This table contains calculated band gap, lattice parameter a and formation energy for 7 crystals of space group P23 that contain oxygen. Method: PBEsol. Code: VASP.

```
crystal,band gap (eV),a (Å),formation energy (eV/atom)
Li6AsPO8,4.4,5.4093,-2.123
Na6AsPO8,3.3,5.9968,-1.952
In6AsPO8,0.2,6.5484,-1.187
Cu6AsPO8,0.0,5.5902,-0.857
Ag6SbAsO8,0.0,6.1506,-0.583
Au6AsPO8,0.0,6.0739,-0.382
Ag6AsPO8,0.0,6.0353,-0.851
```

The table shows a broad inverse relation between formation energy and band gap: a higher formation energy usually accompanies a smaller band gap. In the series Cu6AsPO8 -0.857 eV/atom, Ag6AsPO8 -0.851 eV/atom, Au6AsPO8 -0.382 eV/atom, only one element changes, descending its group, and the formation energy rises at every step.